## Results for crystals of three elements, minimum direct gap, effective hole mass and effective electron mass

The table lists 9 crystals of three elements. For each, the minimum direct gap, effective hole mass and effective electron mass come from r2SCAN+D4 calculations run in VASP 6.6.1. Before these calculations, the structures were relaxed with PBEsol, a different method.

```
crystal   structure  minimum direct gap (eV)  hole mass (mₑ)  electron mass (mₑ)
CsAuBr3      I4/mmm                      0.4            0.14                 0.1
CsAuI3       I4/mmm                      0.5            0.15                 0.1
CsAuCl3      I4/mmm                      0.7            0.20                 0.2
AlGa2N3        Imm2                      3.0            0.50                 0.2
LiCu3O2        R-3m                      1.5            0.55                 1.3
Cu2AgBr3      I-4m2                      0.8            0.62                 0.2
NaCu3O2        R-3m                      1.5            0.81                 2.2
La2MgO4      I4/mmm                      3.0            1.77                 0.6
KCu3O2         R-3m                      1.8            2.98                 1.2
```

Along CsAuCl3 0.7 eV, CsAuBr3 0.4 eV, CsAuI3 0.5 eV, where only one element moves down a group, the minimum direct gap does not change in one direction. In most cases, the crystal with the larger effective hole mass also has the larger minimum direct gap. NaCu3O2 and AlGa2N3 go against this. The effective hole mass of NaCu3O2 is larger (0.81 mₑ against 0.50 mₑ), but its minimum direct gap is smaller (1.5 eV against 3.0 eV). The 3 crystals that contain gold have a mean minimum direct gap of 0.5 eV. For the others the mean is 1.9 eV.